**The maximum zone-centre phonon frequency without LO shift, formation energy, minimum optical phonon frequency and volume per atom of crystals that contain molybdenum**

The table below lists the maximum zone-centre phonon frequency without LO shift, formation energy, minimum optical phonon frequency and volume per atom of 6 crystals that contain molybdenum, all of which were calculated with PBEsol in SIESTA.

\begin{tabular}{lrrrr}
\hline
crystal & max. phonon at Γ, no LO shift (cm⁻¹) & formation energy (eV/atom) & min. optical phonon at Γ (cm⁻¹) & volume per atom (Å³) \\
\hline
HfMo (Cmmm) & 179 & 0.078 & 110.2 & 17.7 \\
TiMo (Cmmm) & 239 & -0.095 & 175.2 & 15.5 \\
TiAl2Mo (Pmmm) & 365 & -0.294 & 22.2 & 15.4 \\
Re2MoSeO12 (P4mm) & 1022 & -1.466 & -212.4 & 14.2 \\
Re3MoO12 (Im-3m) & 957 & -1.843 & 51.8 & 13.3 \\
MoPbO3 (cubic perovskite) & 596 & -1.795 & 63.3 & 12.6 \\
\hline
\end{tabular}

The formation energy ranges from −1.843 eV/atom for Re3MoO12 up to 0.078 eV/atom for HfMo. On the whole, crystals with a larger volume per atom also tend to have a higher formation energy, although the trend is not without exceptions. Against this trend, Re3MoO12 combines a larger volume per atom than MoPbO3 (13.3 Å³ versus 12.6 Å³) with a formation energy that is lower (−1.843 eV/atom versus −1.795 eV/atom). For the phonon frequencies collected here, a negative number marks an imaginary frequency. When one appears, the structure in this form is not a stable one.